## Maximum shift of a host atom and defect formation energy of point defects in crystals that contain osmium

Calculated values of maximum shift of a host atom and defect formation energy for 12 point defects in crystals that contain osmium follow. Method: PBEsol. Program: VASP.

| crystal | crystal structure | defect | max. shift of a host atom (Å) | defect formation energy (eV) |
|---|---|---|---|---|
| Al4RuOs | C2/m | Ru-on-Os antisite, cell of 36 atoms | 0.012 | -0.3 |
| OsMo3 | Pm-3n | Os-on-Mo antisite, cell of 32 atoms | 0.033 | 0.3 |
| TiOs | CsCl type | Ti vacancy, cell of 31 atoms | 0.068 | 3.6 |
| OsSe2 | Pa-3 | Os-on-Se antisite, cell of 24 atoms | 0.091 | 3.4 |
| OsB2 | Pmmn | Os vacancy, cell of 23 atoms | 0.135 | 3.3 |
| OsSi | R3 | Si-on-Os antisite (13-fold site), +1% biaxial strain in the (111) plane, cell of 32 atoms | 0.218 | 1.4 |
| TiOsP | P-62m | P vacancy (next to 6 Os and 3 Ti), cell of 26 atoms | 0.270 | 1.9 |
| OsO2 | rutile | Os vacancy, cell of 23 atoms | 0.287 | -1.5 |
| K2OsBr6 | Fm-3m | Os vacancy, cell of 35 atoms | 0.427 | 3.1 |
| CsOs2O6 | Fd-3m | Cs interstitial, cell of 37 atoms | 0.954 | 0.1 |
| Cd3Os4Si3 | C2/m | Cd vacancy (next to 4 Cd and 8 Os), cell of 29 atoms | 1.116 | 0.4 |
| LaOs4As12 | Im-3 | As interstitial, cell of 35 atoms | 1.252 | 2.6 |

Of these crystals, the As interstitial in LaOs4As12 has the largest maximum shift of a host atom, at 1.252 Å, and the Ru-on-Os antisite in Al4RuOs the smallest maximum shift of a host atom, at 0.012 Å. In this table, the defect formation energy does not follow the maximum shift of a host atom in any clear way. Defect energies are for neutral defects, with atoms exchanged with the pure elements.